Calculated values: bulk modulus, Debye temperature, Poisson's ratio and density of crystals of space group P-3

Below are 6 crystals of space group P-3 with their bulk modulus, Debye temperature, Poisson's ratio and density. The values come from calculations with PET-MAD-S 1.6, run in UPET.

```
crystal      bulk modulus (GPa)  elastic Debye temperature (K)  Poisson's ratio  density (g/cm³)
HfTl2As2S6                   31                          184.7            0.298            5.380
Cs3Bi2AsF18                  14                          149.9            0.294            4.633
Tl2SnAs2S6                   30                          191.0            0.290            5.036
TiTl2As2S6                   31                          203.5            0.287            4.854
Ta4CN                       252                          403.6            0.281           15.330
Cs3BiAs2F18                  16                          174.5            0.279            4.287
```

The density ranges from 4.287 g/cm³ for Cs3BiAs2F18 to 15.330 g/cm³ for Ta4CN. In general, the higher the density, the higher the bulk modulus. One exception is Cs3Bi2AsF18 against Cs3BiAs2F18. Cs3Bi2AsF18 has the higher density (4.633 g/cm³ against 4.287 g/cm³), but its bulk modulus is lower: 14 GPa against 16 GPa.